Band gaps for a set of crystals that contain tin

Listed are 8 crystals that contain tin together with their band gaps. The numbers come from calculations with PBE, run in the unnamed code. Unlike the other columns, the mean atomic mass comes from the formula alone and needs no calculation.

```
crystal            mean atomic mass (u)  band gap (eV)
Ru2Sn (I4/mmm)                   106.95           0.00
Sn3Br2 (P-3m1)                   103.19           0.00
SiSn5 (P-3m1)                    103.61           0.00
Y4Sn3N4 (P-43m)                   69.80           0.00
CaSn2Se3 (I4/mmm)                 85.74           0.41
SnO2 (I4/m)                       50.24           1.78
HfSnO4 (Cmmm)                     60.20           2.16
CaSnF6 (R-3)                      34.10           5.45
```

By and large, the mean atomic mass and the band gap move in opposite directions here: where the mean atomic mass is higher, the band gap is usually smaller. Compare CaSn2Se3 with Y4Sn3N4. The mean atomic mass is 85.74 u for CaSn2Se3 and 69.80 u for Y4Sn3N4, so CaSn2Se3 has the higher mean atomic mass. Even so, its band gap is larger: 0.41 eV against 0.00 eV.

Expect measured band gaps to be somewhat larger, since PBE usually gives smaller ones.